Below are the static permittivity, formation energy and birefringence for 6 crystals that contain sulfur. All values come from r2SCAN calculations that I ran in the unnamed code.

| crystal | static relative permittivity | formation energy (eV/atom) | birefringence, extraordinary less ordinary index |
|---|---|---|---|
| Lu2S3 (R-3c) | 14.90 | −2.3429 | −0.0150 |
| LiMg2GaS4 (I-42m) | 6.75 | −1.4335 | 0.0294 |
| ZnS (wurtzite) | 8.40 | −0.9954 | 0.0237 |
| Be2GaCuS4 (I-42m) | 8.41 | −0.9603 | 0.0210 |
| LiGaSnS4 (I-4) | 7.92 | −0.8813 | 0.0893 |
| CuCSN (R3m) | 5.34 | 0.0973 | 0.5553 |

Crystals with a higher formation energy tend to have a higher birefringence as well, though not in every case. An example against the trend: Be2GaCuS4 has a higher formation energy than LiMg2GaS4, −0.9603 eV/atom compared with −1.4335 eV/atom, and still a lower birefringence, 0.0210 compared with 0.0294. No crystal in the table exceeds CuCSN in formation energy (0.0973 eV/atom), and none falls below Lu2S3 (−2.3429 eV/atom).